### Results for crystals that contain niobium: volume per atom, elastic constant C33 and elastic constant C12

Listed below are the volume per atom, elastic constant C33 and elastic constant C12 of 6 crystals that contain niobium, as calculated with LDA using the unnamed code.

```
crystal	volume per atom (Å³)	C33 (GPa)	C12 (GPa)
SrNbSbS6 (P312)	24.064	42.95	66
Rb2TaNbO6 (P4/mmm)	12.722	448.07	90
LaNbGe2O8 (I-4m2)	12.333	420.89	64
Sr2TiNbO6 (P4/mmm)	12.069	398.86	159
LaNbSi2O8 (I-4m2)	11.502	457.38	57
Ta2NbN3 (R32)	10.449	875.87	231
```

In general, a larger volume per atom is accompanied by a lower elastic constant C33. An exception to this trend is Rb2TaNbO6: its volume per atom is larger than that of Sr2TiNbO6 (12.722 Å³ vs 12.069 Å³), yet its elastic constant C33 is higher (448.07 GPa vs 398.86 GPa). With LDA, volumes tend to be slightly underestimated, and densities correspondingly slightly overestimated.